# Density of states near the Fermi level and formation energy for a set of crystals of space group Cm

The table below lists the density of states near the Fermi level and formation energy of 11 crystals of space group Cm, calculated with PBEsol in CP2K. Unlike the other columns, the mean atomic mass is taken from the formula rather than from the calculations.

| crystal | DOS within 0.2 eV of the Fermi level (states/eV per atom) | mean atomic mass (u) | formation energy (eV/atom) |
|---|---|---|---|
| WSiGe | 0.16 | 94.85 | -0.117 |
| CoNiGeS4 | 0.47 | 45.50 | -0.429 |
| Rh5Mo | 1.09 | 101.75 | -0.111 |
| Al5CuIr | 0.33 | 55.81 | -0.309 |
| V4GeSn3 | 0.93 | 79.07 | 0.320 |
| Al5NiCu | 0.35 | 36.74 | -0.217 |
| InAuSn | 0.34 | 143.50 | -0.206 |
| Ge5Sn3 | 0.14 | 89.91 | 0.097 |
| RuTeS | 0.59 | 86.91 | -0.290 |
| GePb6C | 0.42 | 165.98 | 0.454 |
| Ni3Sn2Sb2 | 0.41 | 93.86 | -0.109 |

No clear relation between formation energy and density of states near the Fermi level is seen in this table. Rh5Mo and Ni3Sn2Sb2 have almost the same formation energy (-0.111 eV/atom and -0.109 eV/atom), but clearly differ in density of states near the Fermi level (1.09 states/eV per atom and 0.41 states/eV per atom). The lowest density of states near the Fermi level is obtained for Ge5Sn3 (0.14 states/eV per atom) and the highest density of states near the Fermi level for Rh5Mo (1.09 states/eV per atom).